Mean nearest-neighbour distance, formation energy, c-axis phonon-limited resistivity at 300 K and electron mean free path at 300 K across crystals of three elements

Here we give the mean nearest-neighbour distance, formation energy, c-axis phonon-limited resistivity at 300 K and electron mean free path at 300 K for 14 crystals of three elements. These are calculated values, obtained with PBEsol in the unnamed plane-wave code.

```json
[
  {"crystal": "ZrTiN2", "structure": "R3m", "mean nearest-neighbour distance (Å)": 2.01, "formation energy (eV/atom)": -1.4964, "c-axis phonon-limited resistivity at 300 K (μΩ cm)": 30, "electron mean free path at 300 K (nm)": 5},
  {"crystal": "Ti2CuMo", "structure": "P4/mmm", "mean nearest-neighbour distance (Å)": 2.67, "formation energy (eV/atom)": -0.1474, "c-axis phonon-limited resistivity at 300 K (μΩ cm)": 27, "electron mean free path at 300 K (nm)": 3},
  {"crystal": "HfMo3N4", "structure": "P-6m2", "mean nearest-neighbour distance (Å)": 2.14, "formation energy (eV/atom)": -0.6683, "c-axis phonon-limited resistivity at 300 K (μΩ cm)": 526, "electron mean free path at 300 K (nm)": 3},
  {"crystal": "Ti2AlRu", "structure": "P4/mmm", "mean nearest-neighbour distance (Å)": 2.66, "formation energy (eV/atom)": -0.5044, "c-axis phonon-limited resistivity at 300 K (μΩ cm)": 94, "electron mean free path at 300 K (nm)": 2},
  {"crystal": "BaAlSi", "structure": "P-6m2", "mean nearest-neighbour distance (Å)": 2.83, "formation energy (eV/atom)": -0.4164, "c-axis phonon-limited resistivity at 300 K (μΩ cm)": 210, "electron mean free path at 300 K (nm)": 3},
  {"crystal": "TiCoSi", "structure": "P-62m", "mean nearest-neighbour distance (Å)": 2.39, "formation energy (eV/atom)": -0.8627, "c-axis phonon-limited resistivity at 300 K (μΩ cm)": 56, "electron mean free path at 300 K (nm)": 2},
  {"crystal": "Ta2Al3Pt", "structure": "P6_3/mmc", "mean nearest-neighbour distance (Å)": 2.62, "formation energy (eV/atom)": -0.6226, "c-axis phonon-limited resistivity at 300 K (μΩ cm)": 10, "electron mean free path at 300 K (nm)": 14},
  {"crystal": "AlMoC2", "structure": "P-6m2", "mean nearest-neighbour distance (Å)": 2.01, "formation energy (eV/atom)": 0.2005, "c-axis phonon-limited resistivity at 300 K (μΩ cm)": 9, "electron mean free path at 300 K (nm)": 15},
  {"crystal": "GaNi5As", "structure": "P4/mmm", "mean nearest-neighbour distance (Å)": 2.36, "formation energy (eV/atom)": -0.3215, "c-axis phonon-limited resistivity at 300 K (μΩ cm)": 10, "electron mean free path at 300 K (nm)": 26},
  {"crystal": "Ti2GeC", "structure": "P6_3/mmc", "mean nearest-neighbour distance (Å)": 2.26, "formation energy (eV/atom)": -0.9130, "c-axis phonon-limited resistivity at 300 K (μΩ cm)": 19, "electron mean free path at 300 K (nm)": 9},
  {"crystal": "W2MoC3", "structure": "P-6m2", "mean nearest-neighbour distance (Å)": 2.19, "formation energy (eV/atom)": -0.2407, "c-axis phonon-limited resistivity at 300 K (μΩ cm)": 12, "electron mean free path at 300 K (nm)": 24},
  {"crystal": "MgAuSn", "structure": "P6_3mc", "mean nearest-neighbour distance (Å)": 2.75, "formation energy (eV/atom)": -0.3633, "c-axis phonon-limited resistivity at 300 K (μΩ cm)": 17, "electron mean free path at 300 K (nm)": 10},
  {"crystal": "Ta2MoN3", "structure": "P-6", "mean nearest-neighbour distance (Å)": 2.06, "formation energy (eV/atom)": -0.9655, "c-axis phonon-limited resistivity at 300 K (μΩ cm)": 47, "electron mean free path at 300 K (nm)": 4},
  {"crystal": "Al3CuPt", "structure": "P3m1", "mean nearest-neighbour distance (Å)": 2.48, "formation energy (eV/atom)": -0.6049, "c-axis phonon-limited resistivity at 300 K (μΩ cm)": 10, "electron mean free path at 300 K (nm)": 20}
]
```

At the two ends of the c-axis phonon-limited resistivity at 300 K range stand HfMo3N4, at the top with 526 μΩ cm, and AlMoC2, at the bottom with 9 μΩ cm. In this set, a longer electron mean free path at 300 K generally comes with a lower c-axis phonon-limited resistivity at 300 K, although the relation is not strict. The rule does not hold for every pair. Although HfMo3N4 has the longer electron mean free path at 300 K (3 nm, compared with 2 nm for TiCoSi), its c-axis phonon-limited resistivity at 300 K of 526 μΩ cm is higher than the 56 μΩ cm of TiCoSi. Mean c-axis phonon-limited resistivity at 300 K: 201 μΩ cm for the 3 crystals that contain nitrogen, 43 μΩ cm for all others.